The following table gives calculated Fermi velocities for 10 crystals of the Cu3Au type. The calculations used LDA and were carried out in FLEUR. Before these calculations, all structures had been relaxed with PBE. Do not count the mean atomic mass among the computed results. It is fixed by the formula.

| crystal | mean Fermi velocity (×10⁵ m/s) | mean atomic mass (u) |
|---|---|---|
| NiAg3 | 4.51 | 95.58 |
| Ni3Si | 1.64 | 51.04 |
| AlAg3 | 11.78 | 87.65 |
| LiPd3 | 3.10 | 81.55 |
| InAg3 | 11.71 | 109.61 |
| ZnPt3 | 3.83 | 162.66 |
| TaRh3 | 5.11 | 122.42 |
| AlCu3 | 10.53 | 54.41 |
| ScAl3 | 7.09 | 31.48 |
| TaCo3 | 2.44 | 89.44 |

The Fermi velocity spans a range from 1.64 ×10⁵ m/s for Ni3Si up to 11.78 ×10⁵ m/s for AlAg3. There is no clear connection here between mean atomic mass and Fermi velocity. For the 3 crystals that contain aluminium, the mean Fermi velocity comes to 9.80 ×10⁵ m/s. For all others it comes to 4.62 ×10⁵ m/s.